### Table of density and mean nearest-neighbour distance for crystals of space group P2/m

The following 13 crystals of space group P2/m were calculated with PBEsol. The program was VASP 6.6.1. The table shows their density and mean nearest-neighbour distance. The mean atomic mass is not a result of the calculations. It follows directly from the formula.

| crystal | density (g/cm³) | mean nearest-neighbour distance (Å) | mean atomic mass (u) |
|---|---|---|---|
| Cu7AgO4 | 6.5 | 1.86 | 51.4 |
| TaNb3O8 | 7.0 | 2.00 | 49.0 |
| NaLiNb2N4 | 5.1 | 2.16 | 34.0 |
| Nb6P5C | 6.6 | 2.37 | 60.4 |
| Al8CoNi4Rh | 5.5 | 2.42 | 43.7 |
| GaAlAs2 | 4.4 | 2.47 | 61.6 |
| Al3Ni2Ag | 6.4 | 2.47 | 51.0 |
| Al7Co3Ni2Pt2 | 8.4 | 2.48 | 62.4 |
| Ag2Au3Pd2Si3 | 11.1 | 2.54 | 110.4 |
| CuAgRu2 | 11.3 | 2.65 | 93.4 |
| WMo5 | 11.9 | 2.71 | 110.6 |
| Sr2ZrHfP4 | 5.4 | 2.73 | 71.1 |
| Cd2Sn4Se3S3 | 6.0 | 2.83 | 86.1 |

A trend is visible. Crystals with a larger mean nearest-neighbour distance mostly show a higher mean atomic mass. Compare Al8CoNi4Rh and Cu7AgO4. The mean nearest-neighbour distance of Al8CoNi4Rh is larger, at 2.42 Å against 1.86 Å. Yet its mean atomic mass is lower: 43.7 u against 51.4 u.